# Films that contain selenium: band gap and mean nearest-neighbour distance

Below are the band gap and mean nearest-neighbour distance of 9 films that contain selenium, all computed with PBEsol using VASP.

```
crystal            crystal structure                    film  band gap (eV)  mean nearest-neighbour distance (Å)
Ta2Se(100)                    P4/nmm                   5.0 Å            0.0                               2.5781
YSe(001)                   rock salt                   5.7 Å            0.0                               2.8534
Cd5HgTe3Se3(010)                  Cm                  13.4 Å            0.8                               2.6547
Hg5Se4S(11-20)                   R3m                   4.3 Å            1.1                               2.5468
ZnHgSe2(11-20)                   R3m                   6.2 Å            1.2                               2.4566
Cd4Te2SeS(010)                    Cm                   6.6 Å            1.5                               2.5906
Cd5Se2S3(100)                  I-4m2                   6.3 Å            1.5                               2.5149
Li2In2SeS3(11-20)                  –  8 Å, Se at the surface            2.3                               2.4772
Zn5TeSe2S2(11-20)                R3m                   4.0 Å            2.7                               2.3238
```

Band gap and mean nearest-neighbour distance mostly run opposite: a larger band gap usually comes with a smaller mean nearest-neighbour distance. Not all crystals follow this. Cd4Te2SeS(010) has a larger band gap than Hg5Se4S(11-20) (1.5 eV against 1.1 eV) but a larger mean nearest-neighbour distance (2.5906 Å against 2.5468 Å). YSe(001) has the largest mean nearest-neighbour distance in the table, 2.8534 Å, and Zn5TeSe2S2(11-20) the smallest mean nearest-neighbour distance, 2.3238 Å.